The volume per atom, formation energy and density shown for the following 13 crystals that contain tungsten were obtained by calculation, with r2SCAN as the method and VASP as the code. Unlike the other columns, the mean atomic mass is taken from the formula, not calculated.

```
crystal            volume per atom (Å³)  mean atomic mass (u)  formation energy (eV/atom)  density (g/cm³)
TaWSi2Ge2 (C2)                    14.99                  94.4                     -0.0747             10.5
TaWMo (Cmmm)                      16.45                 153.6                     -0.1082             15.5
Nb4WMo3 (I4/mmm)                  16.72                 105.4                     -0.1148             10.5
TaW2Si3Ge3 (I4mm)                 14.58                  94.5                     -0.1197             10.8
W3Si4 (I4/mmm)                    13.76                  94.8                     -0.2643             11.4
Zr3WSi5Ge3 (P2)                   16.24                  68.0                     -0.3710              7.0
TaCr2WP4 (Amm2)                   13.70                  74.1                     -0.4864              9.0
Ta3WC4 (C2/c)                     10.97                  96.8                     -0.4870             14.7
WSiN2 (P3m1)                      10.41                  60.0                     -0.7119              9.6
ZrTi2W3N6 (P3m1)                  10.30                  68.5                     -0.9587             11.0
WO3 (P4/ncc)                      13.59                  58.0                     -2.3066              7.1
Sr2CuWO6 (I4/m)                   12.49                  51.9                     -2.4971              6.9
ZrWO4 (Pc)                        11.11                  56.5                     -2.7296              8.4
```

The largest volume per atom in the table belongs to Nb4WMo3, at 16.72 Å³, and the smallest to ZrTi2W3N6, at 10.30 Å³. As a rule, the formation energy is higher where the volume per atom is larger, though the trend is not strict.

One exception is WO3. Its volume per atom of 13.59 Å³ is larger than the 10.97 Å³ of Ta3WC4, but its formation energy, -2.3066 eV/atom, is lower than that of Ta3WC4, -0.4870 eV/atom. The mean volume per atom is 15.27 Å³ among the 3 crystals that contain germanium and 12.95 Å³ among those that do not.